Crystals of four elements: elastic constant C12, elastic constant C33, density and volume per atom

The table below lists the elastic constant C12, elastic constant C33, density and volume per atom of 7 crystals of four elements. All values were calculated with SevenNet-l3i5 in SevenNet.

```
crystal      structure  C12 (GPa)  C33 (GPa)  density (g/cm³)  volume per atom (Å³)
AuHg2PtGe2        R-3m         49         46            11.38                22.824
Mg2SnPI3        P4/mmm         17        101             4.60                29.859
Al2Ga4As3N3       P3m1         50        145             4.91                16.886
La2AlFeO6       P4/mmm         13        234             6.55                11.574
NaLaZr2O6       P4/mmm         66        310             5.09                14.376
LaTi2TaO8        I-4m2         70        331             5.61                13.405
Zr3Hf2CN4         R-3m        163        389             9.50                12.217
```

In most pairs of crystals, the one with the higher elastic constant C33 also has the higher elastic constant C12. Compare La2AlFeO6 with AuHg2PtGe2: although La2AlFeO6 has the higher elastic constant C33, 234 GPa as opposed to 46 GPa, its elastic constant C12 (13 GPa) is lower than that of AuHg2PtGe2 (49 GPa). The highest elastic constant C12 in this set belongs to Zr3Hf2CN4 (163 GPa) and the lowest to La2AlFeO6 (13 GPa).